Calculated values of the surface energy and work function for 9 films with (11-20) faces that contain carbon are summarized below. The calculations used PBE as implemented in GPAW 26.7.0.

```
crystal         crystal structure    film  surface energy (J/m²)  work function (eV)
GeC(11-20)                   R-3m   4.9 Å                   1.39               4.665
Ge3C(11-20)                P6_3mc   5.5 Å                   0.63               4.600
SiGeC(11-20)                 P3m1   6.7 Å                   0.82               4.508
Si2GeC(11-20)                 R3m   6.9 Å                   0.54               4.457
TaC(11-20)                WC type  10.7 Å                   2.52               4.062
TaAlSiC(11-20)                R3m   6.1 Å                   1.83               4.054
ScTaC2(11-20)                R-3m   4.8 Å                   3.33               3.894
TaNbCN(11-20)                 R3m   6.3 Å                   2.72               3.866
Nb2C(11-20)             CdI2 type  12.5 Å                   2.98               3.388
```

The values of the surface energy span a range between Si2GeC(11-20), at 0.54 J/m², and ScTaC2(11-20), at 3.33 J/m². The surface energy and the work function broadly move in opposite directions: a higher surface energy usually goes with a smaller work function. An example that departs from the trend is GeC(11-20). Its surface energy of 1.39 J/m² lies above the 0.54 J/m² of Si2GeC(11-20), yet its work function is larger: 4.665 eV against 4.457 eV. The 4 crystals that contain germanium have a mean surface energy of 0.84 J/m², the others one of 2.68 J/m².